Crystals that contain boron: formation energy and density of states near the Fermi level

For 13 crystals that contain boron, the table gives the formation energy and density of states near the Fermi level as calculated with PBE in SIESTA. The column of mean atomic mass needs no calculation. We read it off the formula.

<table>
<tr><th>crystal</th><th>structure</th><th>mean atomic mass (u)</th><th>formation energy (eV/atom)</th><th>DOS within 0.2 eV of the Fermi level (states/eV per atom)</th></tr>
<tr><td>MgMn2B2</td><td>Cmmm</td><td>31.2</td><td>-0.305</td><td>0.7</td></tr>
<tr><td>Nb2BP</td><td>P6_3/mmc</td><td>56.9</td><td>-0.900</td><td>0.3</td></tr>
<tr><td>CdOs4PbB4</td><td>Cmmm</td><td>112.4</td><td>0.264</td><td>0.5</td></tr>
<tr><td>InB3P4</td><td>R3m</td><td>33.9</td><td>-0.164</td><td>0.2</td></tr>
<tr><td>Hf2Pt3Ir3B2</td><td>P4mm</td><td>154.1</td><td>-0.633</td><td>0.4</td></tr>
<tr><td>CrMoB2</td><td>I4_1md</td><td>42.4</td><td>-0.514</td><td>0.5</td></tr>
<tr><td>Mn2AlB2</td><td>Cmmm</td><td>31.7</td><td>-0.493</td><td>0.5</td></tr>
<tr><td>FeCoB2</td><td>P2_1/m</td><td>34.1</td><td>-0.377</td><td>0.6</td></tr>
<tr><td>Mn2InB2</td><td>Cmmm</td><td>49.3</td><td>-0.161</td><td>0.8</td></tr>
<tr><td>LiAuSi2B2</td><td>P-3m1</td><td>46.9</td><td>0.190</td><td>0.2</td></tr>
<tr><td>FeCo3B4</td><td>Pm</td><td>34.5</td><td>-0.395</td><td>0.5</td></tr>
<tr><td>AuB3As3</td><td>Pm</td><td>64.9</td><td>0.442</td><td>0.2</td></tr>
<tr><td>Zr2Pt3Ir3B2</td><td>P4mm</td><td>136.6</td><td>-0.649</td><td>0.4</td></tr>
</table>

AuB3As3 has the highest formation energy in the table, 0.442 eV/atom, and Nb2BP has the lowest formation energy, -0.900 eV/atom. The formation energy does not follow the mean atomic mass in any clear way across these crystals.